### Crystals that contain zinc: density, Young's modulus and longitudinal speed of sound

For 11 crystals that contain zinc we give the density, Young's modulus and longitudinal speed of sound. All values were computed with PET-OMAD-S using UPET 0.3.1.

| crystal | structure | density (g/cm³) | Young's modulus (GPa) | longitudinal speed of sound (km/s) |
|---|---|---|---|---|
| Zn2GeSnP4 | I-4 | 4.4 | 103.8 | 5.42 |
| MgZnTe2 | R3m | 4.7 | 41.2 | 3.62 |
| ZnSiAs2 | I-42d | 4.7 | 108.8 | 5.24 |
| MgZn2Te3 | P3m1 | 5.0 | 47.3 | 3.65 |
| Sc2ZnGa | P4/mmm | 5.2 | 114.1 | 5.20 |
| BaZn2P2 | I4/mmm | 5.3 | 85.4 | 4.41 |
| Zn3CdSe4 | Cm | 5.5 | 60.9 | 4.04 |
| Zn3PbTeSe2S | Pm | 5.7 | 46.4 | 3.34 |
| Zn3Cd5Te8 | Cm | 5.8 | 44.8 | 3.36 |
| ZnCd2HgSe2S2 | Aem2 | 5.9 | 48.7 | 3.72 |
| ZnCd3Te4 | Pm-3m | 7.3 | 58.4 | 3.50 |

The extremes of Young's modulus are Sc2ZnGa with 114.1 GPa and MgZnTe2 with 41.2 GPa. There is a general tendency for the longitudinal speed of sound to increase with the Young's modulus. The tendency does not hold for Sc2ZnGa and Zn2GeSnP4. Although Sc2ZnGa has the higher Young's modulus of the two (114.1 GPa, 103.8 GPa), its longitudinal speed of sound of 5.20 km/s is lower than the 5.42 km/s of Zn2GeSnP4. For the 5 crystals that contain tellurium, the mean Young's modulus is 47.6 GPa. The remaining crystals give 87.0 GPa. These results say nothing about whether every crystal listed can actually be made. Some of them exist only on paper.